**Computed work function, density of states near the Fermi level, mean nearest-neighbour distance and surface energy in films that contain tungsten**

The table below lists the work function, density of states near the Fermi level, mean nearest-neighbour distance and surface energy of 15 films that contain tungsten. I calculated all values with PBEsol in VASP.

| crystal | crystal structure | film | work function (eV) | DOS within 0.2 eV of the Fermi level (states/eV per atom) | mean nearest-neighbour distance (Å) | surface energy (J/m²) |
|---|---|---|---|---|---|---|
| WO2(001) | rutile | 6.7 Å | 4.06 | 0.16 | 1.9295 | 1.9 |
| IrWO5(010) | Amm2 | 9.8 Å | 5.20 | 0.27 | 1.8801 | 0.8 |
| ZrWN2(11-20) | P-6m2 | 7.3 Å | 2.90 | 0.28 | 2.0795 | 1.1 |
| WMo2Si6(001) | Immm | 19.2 Å | 4.88 | 0.33 | 2.5699 | 2.9 |
| WSi2(101) | I4/mmm | 11.9 Å | 5.08 | 0.43 | 2.5601 | 2.4 |
| WMoSi4(110) | C2/m | 8.9 Å | 5.02 | 0.47 | 2.5384 | 2.5 |
| TaVWSi6(110) | I4mm | 4.5 Å | 4.46 | 0.66 | 2.4953 | 2.3 |
| TiWN2(11-20) | P-6m2 | 5.7 Å | 4.26 | 0.76 | 2.0416 | 3.2 |
| Nb2WMo2(0001) | R-3m | 13.8 Å | 3.95 | 0.78 | 2.6614 | 3.5 |
| Cu5W(10-10) | P6_322 | 7.7 Å | 4.25 | 0.83 | 2.4554 | 2.3 |
| WMoN(100) | I-4m2 | 4.2 Å | 4.16 | 0.86 | 2.0818 | 2.2 |
| Ti2NbWO8(001) | Immm | 6.8 Å | 4.71 | 0.92 | 1.9126 | 0.8 |
| NbW4(110) | I4/mmm | 6.7 Å | 4.81 | 0.97 | 2.6760 | 3.5 |
| V2WC3(10-10) | P-62c | 4.3 Å | 4.29 | 1.01 | 1.9816 | 3.4 |
| W3MoSi8(010) | Cmmm | 3.9 Å | 4.48 | 1.09 | 2.4991 | 2.7 |

No crystal in the table has a mean nearest-neighbour distance above that of NbW4(110) (2.6760 Å) or below that of IrWO5(010) (1.8801 Å). As a rule, where the mean nearest-neighbour distance is larger, the surface energy is higher too. Among the exceptions I count WSi2(101) and V2WC3(10-10). Here the crystal with the larger mean nearest-neighbour distance, WSi2(101) (2.5601 Å against 1.9816 Å), has the lower surface energy (2.4 J/m² against 3.4 J/m²).